# Calculated degree of spin polarisation near the Fermi level and volume per atom for crystals that contain cobalt

The table lists degree of spin polarisation near the Fermi level and volume per atom for 17 crystals that contain cobalt, calculated with PBE in Quantum ESPRESSO 7.5.

\begin{tabular}{lrrr}
\hline
crystal & structure & degree of spin polarisation (\%) & volume per atom (Å³) \\
\hline
CoSnN2 & P3m1 & 17.45 & 13.045 \\
BaCo2Bi2O & P4/mmm & 29.91 & 22.630 \\
CoNi2Pt & R-3m & 71.60 & 12.388 \\
FeCoPd & I4mm & 65.59 & 13.016 \\
LaCo5 & P6/mmm & 80.56 & 14.527 \\
CoNiSi & half-Heusler & 67.50 & 12.920 \\
Mn3Co2Ni & P-3m1 & 84.52 & 11.934 \\
CoRu & Cmme & 31.48 & 12.959 \\
CoCu2 & CdI2 type & 59.34 & 11.561 \\
TiAlCoIr & P4mm & 30.79 & 13.540 \\
Co2NiIr & P2\_1/m & 33.18 & 11.982 \\
CoCu2Au & F-43m & 79.60 & 13.459 \\
AlCoCu2 & R3m & 47.69 & 12.326 \\
AlCoCuPt & P4mm & 49.75 & 12.938 \\
CoCu3 & R-3m & 52.61 & 11.635 \\
Al2Co2Pt & I4/mmm & 62.86 & 12.848 \\
BeCo & CsCl type & 57.33 & 8.710 \\
\hline
\end{tabular}

Within this set, there is no evident tendency linking volume per atom with degree of spin polarisation near the Fermi level. Among these crystals, Mn3Co2Ni has the highest degree of spin polarisation near the Fermi level, 84.52 %, and CoSnN2 has the lowest, 17.45 %. CoSnN2 and FeCoPd have nearly the same volume per atom (13.045 Å³ and 13.016 Å³), yet their degrees of spin polarisation near the Fermi level differ clearly: 17.45 % and 65.59 %.